# Calculated minimum direct gaps for crystals that contain oxygen

Below are calculated values of the minimum direct gaps for 10 crystals that contain oxygen, obtained with r2SCAN in VASP 6.6.1. We took structures that had already been relaxed with PBEsol. The mean atomic mass needs no calculation, as it follows from the formula alone.

\begin{tabular}{lrrr}
\hline
crystal & structure & mean atomic mass (u) & minimum direct gap (eV) \\
\hline
CO2 & Ima2 & 14.67 & 7.874 \\
LuAl3O6 & R3 & 35.19 & 6.108 \\
Sr2ZrTiO6 & P4mm & 41.03 & 3.085 \\
ZrO2 & C2/m & 41.07 & 5.208 \\
HfSiO4 & P-6m2 & 45.10 & 5.354 \\
Sr4PtO6 & R-3c & 58.32 & 2.636 \\
Ba6SiSnO10 & I-42m & 62.82 & 2.282 \\
KHf2BiO6 & Amm2 & 70.11 & 4.417 \\
ZnPbBi2O6 & R3 & 78.65 & 2.236 \\
Bi2O3 & Fdd2 & 93.19 & 2.343 \\
\hline
\end{tabular}

CO2 stands out with the largest minimum direct gap, 7.874 eV, whereas the smallest value, 2.236 eV, is found for ZnPbBi2O6. The mean atomic mass tends to run against the minimum direct gap, being lower for most crystals whose minimum direct gap is larger. HfSiO4 and Sr2ZrTiO6 go against this tendency: with a minimum direct gap of 5.354 eV, HfSiO4 exceeds Sr2ZrTiO6 (3.085 eV) in this respect, yet its mean atomic mass, 45.10 u, is higher than that of Sr2ZrTiO6, 41.03 u. The same holds for KHf2BiO6 relative to Sr4PtO6, where the minimum direct gap is larger for KHf2BiO6 (4.417 eV versus 2.636 eV) while the mean atomic mass is higher for KHf2BiO6, at 70.11 u against 58.32 u. Calculations of this kind leave open whether every crystal here can be made, and some of them exist only on paper.